Each row of the table is one of 12 point defects in crystals that contain oxygen, and the columns give its density of states near the Fermi level and distance to the site's neighbours. The numbers were calculated in CP2K with PBE.

```
crystal    crystal structure                     defect  DOS within 0.4 eV of the Fermi level (states/eV per atom)  mean distance to neighbours (Å)
BaTi2As2O             P4/mmm  Y-doped, cell of 24 atoms                                                        0.6                           3.7926
TaWO4                   Cmmm                     25% Cl                                                        0.4                           2.5207
Y2BiO2                I4/mmm                      10% S                                                        0.1                           2.5121
TaVO4                   Cmmm                     25% Cl                                                        0.3                           2.5059
Hf2CO                   R-3m                      25% S                                                        0.3                           2.4507
HfMoCO                  P3m1                     25% Nb                                                        0.5                           2.3009
RhRuO4                P2_1/c                   6.25% As                                                        0.6                           2.1644
Ti2NbWO8                  Pm                    6.25% F                                                        0.4                           2.1639
TiRuO4               P-42_1m                    6.25% N                                                        0.5                           2.0809
WO2                   rutile                    6.25% N                                                        0.3                           1.9451
IrO2                P4_2/mnm  N-doped, cell of 24 atoms                                                        0.5                           1.9287
RhIrO4                Pmn2_1                    12.5% N                                                        0.5                           1.9263
```

Within this set, there is no clear link between distance to the site's neighbours and density of states near the Fermi level. Of the crystals listed, Y-doped BaTi2As2O has the largest distance to the site's neighbours (3.7926 Å) and RhIrO4 with 12.5% N the smallest (1.9263 Å).